The effective electron mass and band gap of crystals of space group R3m that contain tin from calculation

The table lists the calculated effective electron mass and band gap of 9 crystals of space group R3m that contain tin, obtained with PBE in CP2K. All crystal structures were relaxed beforehand with PBEsol. The column of mean atomic mass comes from the formula, not from the calculations.

```
crystal     electron mass (mₑ)  mean atomic mass (u)  band gap (eV)
Hf2NiPtSn2                 0.8                   141          0.649
Zr2AuRhSn2                 1.0                   120          1.013
Zr2CoAuSn2                 1.2                   113          0.923
Zr2NiPtSn2                 0.9                   112          0.766
Ti2NiPtSn2                 1.5                    98          0.688
TiSnPb2O6                  1.0                    68          2.530
Sn4SeS7                    0.4                    65          0.920
Si6SnC7                    0.5                    27          0.766
Si7SnC8                    0.5                    26          0.730
```

For these crystals, effective electron mass and band gap are not clearly related. The band gap is largest for TiSnPb2O6 (2.530 eV) and smallest for Hf2NiPtSn2 (0.649 eV).